The table holds calculated volume per atom, bulk modulus and shear modulus. It covers 11 crystals of space group I4mm that contain nickel. The calculations used MACE-MPA-0 in MACE 0.3.16. The mean atomic mass is taken directly from the formula.

| crystal | mean atomic mass (u) | volume per atom (Å³) | bulk modulus (GPa) | shear modulus (GPa) |
|---|---|---|---|---|
| CeGaNi2As | 80.4 | 16.74 | 97.6 | 33.6 |
| NiCuSn | 80.3 | 14.83 | 116.8 | 35.0 |
| Al6Ni2PtRh2Ir | 72.7 | 13.21 | 196.1 | 72.9 |
| BaGaNi2Si | 70.5 | 20.55 | 47.6 | 16.4 |
| Ni4SiGe3 | 60.1 | 12.80 | 141.4 | 42.8 |
| GdAl3Ni | 59.4 | 18.17 | 84.1 | 50.0 |
| FeCoNi | 57.8 | 11.28 | 172.8 | 71.9 |
| Mn2CoNi2 | 57.2 | 10.95 | 186.8 | 86.5 |
| MnFeNi | 56.5 | 11.40 | 112.4 | 75.1 |
| Al2CoNiRu | 54.5 | 12.80 | 164.2 | 43.2 |
| VCoNiSi6 | 37.5 | 13.87 | 142.6 | 56.2 |

The shear modulus ranges from 16.4 GPa for BaGaNi2Si to 86.5 GPa for Mn2CoNi2. In most cases a larger volume per atom goes with a lower shear modulus. This is a tendency, not a law. Not every pair fits. For VCoNiSi6 the volume per atom is 13.87 Å³ and the shear modulus is 56.2 GPa. For Ni4SiGe3 they are 12.80 Å³ and 42.8 GPa. The shear modulus of VCoNiSi6 is higher, although its volume per atom is larger. GdAl3Ni is also an exception. Its volume per atom is larger than that of NiCuSn, 18.17 Å³ against 14.83 Å³. Yet its shear modulus is higher: 50.0 GPa against 35.0 GPa. For the 3 crystals that contain silicon, the shear modulus averages 38.5 GPa. The remaining crystals average 58.5 GPa.